## Surface energy and net spin moment per atom for a set of films that contain cobalt

We calculated the surface energy and net spin moment per atom for 16 films that contain cobalt using PBEsol in Quantum ESPRESSO, and the results are gathered in the table.

```
crystal         crystal structure    film  surface energy (J/m²)  net moment per atom (μB)
AlCo(11-20)                  R-3m   9.4 Å                   2.10                      0.39
CoNi3(0001)              P6_3/mmc   8.0 Å                   2.29                      0.98
MnFeCo2(110)                 P4mm   3.4 Å                   2.87                      2.53
TiCo3(111)             Cu3Au type   8.2 Å                   2.62                      0.74
LaCoCuGe2(100)              I-4m2   4.1 Å                   1.32                      0.00
CdCoAs(100)                P4/nmm  10.0 Å                   0.84                      0.00
Co2B(101)                  I4/mcm   6.4 Å                   3.13                      0.77
SrCo2As2(101)              I4/mmm   7.4 Å                   1.03                      0.00
CoNiCu(100)                  C2/m  12.2 Å                   2.61                      0.77
Co3Au(111)             Cu3Au type   4.2 Å                   1.76                      1.40
FeCo2(11-20)                P-3m1   6.2 Å                   2.81                      2.07
Fe5Co(010)                   Cmmm  17.9 Å                   2.85                      2.36
Co2Ni3(001)                  Immm   6.1 Å                   2.94                      1.19
CoNiB(110)                   Fmmm   3.6 Å                   2.85                      0.46
Fe2Co(010)                   Fmmm   9.9 Å                   2.70                      2.32
CoSi(110)               CsCl type   9.7 Å                   1.15                      0.17
```

- As a rough rule in this set, the higher the surface energy, the larger the net spin moment per atom, with some pairs breaking the pattern.
- The trend does not hold for CoNiB(110) compared with Co3Au(111). Although CoNiB(110) has the higher surface energy, 2.85 J/m² against 1.76 J/m², its net spin moment per atom of 0.46 μB is smaller than the 1.40 μB of Co3Au(111).
- FeCo2(11-20) and CoNiB(110) have nearly the same surface energy (2.81 J/m² and 2.85 J/m²), but their net spin moments per atom differ clearly: 2.07 μB against 0.46 μB.
- If you separate out the 4 crystals that contain iron, their mean net spin moment per atom comes to 2.32 μB. The remaining crystals have a mean of 0.57 μB.